**Band gaps across crystals of two elements**

We calculate the band gaps of 6 crystals of two elements with HSE03, running VASP 6.6.1, and collect the results in this table. We take the crystal structures from relaxations carried out with r2SCAN+rVV10. Unlike the other columns, the mean atomic mass follows from the formula rather than from the calculations.

```json
[
  {"crystal": "WTe2", "structure": "P6_3/mmc", "band gap (eV)": 1.1, "mean atomic mass (u)": 146.35},
  {"crystal": "PbO", "structure": "Pbcm", "band gap (eV)": 2.8, "mean atomic mass (u)": 111.60},
  {"crystal": "NiBr2", "structure": "R-3m", "band gap (eV)": 2.9, "mean atomic mass (u)": 72.83},
  {"crystal": "SnO", "structure": "Cmce", "band gap (eV)": 1.9, "mean atomic mass (u)": 67.35},
  {"crystal": "HS", "structure": "wurtzite", "band gap (eV)": 0.0, "mean atomic mass (u)": 16.53},
  {"crystal": "HS", "structure": "P4_12_12", "band gap (eV)": 4.5, "mean atomic mass (u)": 16.53}
]
```

The band gap ranges from 0.0 eV for HS (wurtzite) to 4.5 eV for HS (P4_12_12). In these data, the band gap does not follow the mean atomic mass in any clear way.